## Calculated Debye temperature and density of crystals of space group C2/m

We start from a table of 9 crystals of space group C2/m. For each one it gives the Debye temperature and density, as calculated with MACE-MPA-0+D3(BJ) in MACE.

```json
[
  {"crystal": "CaMg2Hg3O6", "elastic Debye temperature (K)": 260.70, "density (g/cm³)": 7.423},
  {"crystal": "Ca2TiPtO6", "elastic Debye temperature (K)": 543.23, "density (g/cm³)": 6.166},
  {"crystal": "YTaO4", "elastic Debye temperature (K)": 341.84, "density (g/cm³)": 5.978},
  {"crystal": "Zn2AlGa2InO8", "elastic Debye temperature (K)": 532.12, "density (g/cm³)": 5.848},
  {"crystal": "ScIn3Cu4O8", "elastic Debye temperature (K)": 339.85, "density (g/cm³)": 5.835},
  {"crystal": "ScIn2Cu3O6", "elastic Debye temperature (K)": 339.51, "density (g/cm³)": 5.667},
  {"crystal": "K2LaLuTe4", "elastic Debye temperature (K)": 177.54, "density (g/cm³)": 5.305},
  {"crystal": "Mg2ZnCdSe2S2", "elastic Debye temperature (K)": 357.19, "density (g/cm³)": 4.912},
  {"crystal": "Ca6Si2SO", "elastic Debye temperature (K)": 369.00, "density (g/cm³)": 2.437}
]
```

In this table, the density and the Debye temperature show no clear relation. The density ranges from 2.437 g/cm³ for Ca6Si2SO up to 7.423 g/cm³ for CaMg2Hg3O6. The density is 5.848 g/cm³ for Zn2AlGa2InO8 and 5.835 g/cm³ for ScIn3Cu4O8, nearly the same. The Debye temperature, however, is 532.12 K for the first and 339.85 K for the second.